For 14 films with (100) faces that contain nickel, the work function, net spin moment per atom, density of states near the Fermi level and surface energy were computed at the PBE level with VASP 6.6.1. The table gives the results.

<table>
<tr><th>crystal</th><th>crystal structure</th><th>film</th><th>work function (eV)</th><th>net moment per atom (μB)</th><th>DOS within 0.2 eV of the Fermi level (states/eV per atom)</th><th>surface energy (J/m²)</th></tr>
<tr><td>La2NiS4(100)</td><td>I4/mmm</td><td>4.7 Å</td><td>5.208</td><td>0.1</td><td>0.66</td><td>0.383</td></tr>
<tr><td>SrCoNiAs2(100)</td><td>I-4m2</td><td>4.0 Å</td><td>4.499</td><td>0.2</td><td>0.64</td><td>0.742</td></tr>
<tr><td>NiPd(100)</td><td>C2/m</td><td>13.0 Å</td><td>5.029</td><td>0.6</td><td>1.63</td><td>1.502</td></tr>
<tr><td>NiPt(100)</td><td>C2/m</td><td>4.4 Å</td><td>5.343</td><td>0.6</td><td>1.82</td><td>1.644</td></tr>
<tr><td>Ni3Pt(100)</td><td>C2/m</td><td>4.2 Å</td><td>5.205</td><td>0.6</td><td>1.85</td><td>1.770</td></tr>
<tr><td>Ni2Pt(100)</td><td>Immm</td><td>6.7 Å</td><td>4.683</td><td>0.6</td><td>1.59</td><td>2.026</td></tr>
<tr><td>Ni3Cu(100)</td><td>I4/mmm</td><td>5.3 Å</td><td>4.857</td><td>0.5</td><td>1.54</td><td>2.062</td></tr>
<tr><td>Fe3Ni2(100)</td><td>C2/m</td><td>5.8 Å</td><td>4.577</td><td>1.9</td><td>1.11</td><td>2.086</td></tr>
<tr><td>Ni5Pt(100)</td><td>Cmmm</td><td>3.6 Å</td><td>5.136</td><td>0.7</td><td>1.63</td><td>2.087</td></tr>
<tr><td>CoNiPt(100)</td><td>Imm2</td><td>5.3 Å</td><td>4.752</td><td>1.1</td><td>1.28</td><td>2.089</td></tr>
<tr><td>Ni2Rh3(100)</td><td>C2/m</td><td>3.8 Å</td><td>4.822</td><td>0.7</td><td>1.95</td><td>2.129</td></tr>
<tr><td>Fe3Co2Ni(100)</td><td>Cmmm</td><td>5.8 Å</td><td>4.759</td><td>2.1</td><td>0.95</td><td>2.200</td></tr>
<tr><td>FeCoNi(100)</td><td>Imm2</td><td>3.7 Å</td><td>4.308</td><td>1.8</td><td>1.34</td><td>2.286</td></tr>
<tr><td>Fe2CoNi(100)</td><td>I-4m2</td><td>7.0 Å</td><td>4.405</td><td>2.0</td><td>1.10</td><td>2.337</td></tr>
</table>

Fe2CoNi(100) reaches the highest surface energy in the table (2.337 J/m²), while La2NiS4(100) has the lowest (0.383 J/m²). As the surface energy grows, the net spin moment per atom tends to grow with it, though not in every case. Compare Ni2Rh3(100) and Fe3Ni2(100): the surface energy is 2.129 J/m² for Ni2Rh3(100) and 2.086 J/m² for Fe3Ni2(100), while the net spin moment per atom is 0.7 μB and 1.9 μB. Against the tendency, the net spin moment per atom of Ni2Rh3(100) is smaller. For Fe3Ni2(100) the surface energy is 2.086 J/m² and the net spin moment per atom 1.9 μB. For Ni5Pt(100) the values are 2.087 J/m² and 0.7 μB, close in the first and clearly different in the second.